Calculated density and volume per atom for crystals that contain tin

The table lists 9 crystals that contain tin with their density and volume per atom. We calculated these values with PBEsol, using VASP. The mean atomic mass column requires no calculation. The formula alone determines it.

```
crystal	mean atomic mass (u)	density (g/cm³)	volume per atom (Å³)
GeSnH6 (R-3)	24.67	3.16	12.97
Ge13Sn3 (Cm)	81.27	5.39	25.03
BeSnSb2 (P-4m2)	92.81	5.53	27.89
NiSn3 (Cu3Au type)	103.71	8.04	21.43
CoSn3 (Fm-3m)	103.77	8.26	20.87
CuSn3 (P6_3/mmc)	104.92	7.36	23.68
Sn3Te (Cu3Au type)	120.93	7.39	27.18
AuPdSn2 (P-3m1)	135.20	10.74	20.90
Sn3Bi (Fm-3m)	141.28	8.57	27.38
```

The density spans from 3.16 g/cm³ for GeSnH6 to 10.74 g/cm³ for AuPdSn2. A higher mean atomic mass usually goes with a higher density in this set. An exception appears for CuSn3 and NiSn3. Their mean atomic masses are 104.92 u and 103.71 u, so the mean atomic mass of CuSn3 is higher. Their densities are 7.36 g/cm³ and 8.04 g/cm³, so the density of CuSn3 is lower. Density is mean atomic mass over volume per atom. For CuSn3, the mean atomic mass is larger than for NiSn3, but the volume per atom is also larger, 23.68 Å³ against 21.43 Å³. The volume difference dominates. Hence CuSn3 is the less dense crystal.